## Computed values for sheets that contain carbon: mean nearest-neighbour distance and density of states near the Fermi level

The mean nearest-neighbour distance and density of states near the Fermi level of 10 sheets that contain carbon are shown below. They were computed with VASP at the PBE+D3(BJ) level.

| crystal | form | mean nearest-neighbour distance (Å) | DOS within 0.2 eV of the Fermi level (states/eV per atom) |
|---|---|---|---|
| VBiC2 | 2 layers | 2.0974 | 0.5 |
| LaYC2I2 | single layer | 2.3032 | 0.3 |
| FeRuTeC | 2 layers | 2.1752 | 0.8 |
| Ta2CS2 | single layer | 2.3294 | 0.3 |
| WTeC | single layer | 2.3215 | 0.5 |
| Y2C2IBr | 2 layers | 2.2100 | 0.3 |
| YCI | single layer | 2.2473 | 0.3 |
| V2CO2 | 3 layers | 1.8176 | 0.8 |
| ZnSiCS | single layer | 1.9554 | 0.3 |
| LiC12 | single layer | 1.5008 | 0.2 |

Ta2CS2 has the largest mean nearest-neighbour distance in the table (2.3294 Å). The smallest belongs to LiC12 (1.5008 Å). Knowing the mean nearest-neighbour distance of a crystal in this table says little about its density of states near the Fermi level.